This table holds 12 crystals of four elements. For each one it gives the longitudinal speed of sound and Poisson's ratio, as calculated with PET-OMat-S in UPET.

\begin{tabular}{lrr}
\hline
crystal & longitudinal speed of sound (km/s) & Poisson's ratio \\
\hline
ScAl2Ga2N5 (C2/m) & 8.6 & 0.2450 \\
TiTaCN (Pmm2) & 6.6 & 0.2677 \\
TaNbVN3 (P3) & 7.3 & 0.2711 \\
SrLiGaP2 (I-4m2) & 4.9 & 0.2879 \\
NbW3CN3 (P3m1) & 6.4 & 0.2936 \\
MgSn2Se2S (P-3m1) & 4.2 & 0.3002 \\
Al3NiPtMo (Amm2) & 5.6 & 0.3091 \\
GaCuHg2S4 (I-4) & 3.9 & 0.3236 \\
Al4As2PN (R3m) & 6.2 & 0.3265 \\
Al4Ni2IrRu (Pmm2) & 5.7 & 0.3315 \\
CuAuSnBi (P3m1) & 2.9 & 0.3975 \\
BaLaNi2S6 (Fm-3m) & 4.6 & 0.3984 \\
\hline
\end{tabular}

The Poisson's ratio is highest for BaLaNi2S6 (0.3984) and lowest for ScAl2Ga2N5 (0.2450). The table shows a trend. When the Poisson's ratio is higher, the longitudinal speed of sound is mostly lower. Compare Al4Ni2IrRu and MgSn2Se2S: Poisson's ratio 0.3315 and 0.3002, longitudinal speed of sound 5.7 km/s and 4.2 km/s. Here the crystal with the higher Poisson's ratio has the higher longitudinal speed of sound, against the trend. The same happens with Al4As2PN and SrLiGaP2. Here Al4As2PN has the higher Poisson's ratio (0.3265, while SrLiGaP2 has 0.2879). Still, Al4As2PN has the higher longitudinal speed of sound: 6.2 km/s against 4.9 km/s. Compare GaCuHg2S4 with Al4As2PN. Their Poisson's ratio is close, 0.3236 and 0.3265. But the longitudinal speed of sound is 3.9 km/s for GaCuHg2S4 and 6.2 km/s for Al4As2PN. Split the table in two. The 5 crystals that contain nitrogen have a mean Poisson's ratio of 0.2808. The remaining ones average 0.3355.